The table lists the density of states near the Fermi level, work function and net spin moment per atom of 12 films that contain palladium, calculated with r2SCAN in the unnamed code. The crystal structures were relaxed beforehand with PBEsol.

| crystal | crystal structure | film | DOS within 0.2 eV of the Fermi level (states/eV per atom) | work function (eV) | net moment per atom (μB) |
|---|---|---|---|---|---|
| Hf2Mn5Pd3Ge5(10-10) | – | 10 Å, Hf at the surface | 0.5 | 3.785 | 1.1 |
| Ni5Pd(100) | C2/m | 3.8 Å | 1.0 | 4.218 | 0.8 |
| MnFePdSi(110) | F-43m | 4.1 Å | 0.6 | 4.260 | 1.5 |
| MnCrNiPd(110) | – | 8 Å, Cr at the surface | 0.7 | 4.369 | 2.2 |
| CoNiPd(11-20) | – | 8 Å, Pd at the surface | 0.8 | 4.424 | 1.0 |
| MnPdGe(10-10) | – | 10 Å, Pd at the surface | 0.3 | 4.455 | 1.3 |
| Co4Pd3(100) | C2/m | 15.6 Å | 0.8 | 4.550 | 1.2 |
| MnCoNiPd(110) | Pmm2 | 6.3 Å | 0.6 | 4.643 | 1.8 |
| NiPd(110) | – | 9 Å, Pd at the surface | 1.2 | 4.877 | 0.6 |
| Ni6PdPt(110) | – | 8 Å, Pt at the surface | 1.0 | 5.019 | 0.7 |
| NiAuPd2(110) | – | 8 Å, Au at the surface | 0.9 | 5.199 | 0.4 |
| Ni5Pd3Pt2(110) | – | 9 Å, Pt at the surface | 1.1 | 5.311 | 0.7 |

MnCrNiPd(110) has the largest net spin moment per atom in the table (2.2 μB), NiAuPd2(110) the smallest net spin moment per atom (0.4 μB). Where the net spin moment per atom is larger, the density of states near the Fermi level is mostly lower. Against this, MnCrNiPd(110) has a larger net spin moment per atom than Hf2Mn5Pd3Ge5(10-10) (2.2 μB against 1.1 μB) but a higher density of states near the Fermi level (0.7 states/eV per atom against 0.5 states/eV per atom). Of the crystals, 5 contain manganese. Their mean net spin moment per atom is 1.6 μB, against 0.8 μB for the rest.